## Calculated change in volume per atom, gap between filled and empty levels, maximum atomic spin moment and distance to the site's neighbours for point defects in crystals that contain nitrogen

This data set lists the change in volume per atom, gap between filled and empty levels, maximum atomic spin moment and distance to the site's neighbours of 10 point defects in crystals that contain nitrogen, all calculated with PBEsol in the unnamed plane-wave code.

```
crystal,crystal structure,defect,change in volume (%),gap between filled and empty levels (eV),max. spin moment of an atom (μB),mean distance to neighbours (Å)
CuPN2,I-42d,"Pd-doped, cell of 64 atoms",0.7,0.309,0.48,2.1677
ScAl2GaN4,Pm,"Mg-doped, +3% biaxial strain in the (010) plane, cell of 32 atoms",-1.0,0.017,0.24,2.0767
Ga3AlN4,P3m1,"Cd-doped, +3% biaxial strain in the (0001) plane, cell of 32 atoms",1.4,0.000,0.14,2.1746
Ge3N4,P6_3/m,8.33% Ag,1.0,0.000,0.16,2.0668
GaN,wurtzite,"Pt-doped, cell of 36 atoms",1.4,0.267,1.09,2.0958
LaN3O6,R3m,6.67% C,0.5,0.000,0.05,1.1618
Si3N4,I-43d,"Al-doped, cell of 56 atoms",0.7,0.000,0.05,1.8548
AlN,wurtzite,2.78% C,0.5,0.160,0.32,1.9548
Y2CN2O2,P6_3/mmc,"B-doped, cell of 42 atoms",0.3,0.000,0.17,1.3360
Li2MnN2,P-3m1,4.17% C,0.3,0.089,2.47,1.9850
```

The maximum atomic spin moment and the gap between filled and empty levels tend to go together in this table: a larger maximum atomic spin moment usually comes with a larger gap between filled and empty levels. Not every pair follows the trend. Li2MnN2 with 4.17% C, whose maximum atomic spin moment is larger than that of Pd-doped CuPN2 (2.47 μB versus 0.48 μB), has a gap between filled and empty levels of 0.089 eV, which is smaller than the 0.309 eV found for Pd-doped CuPN2.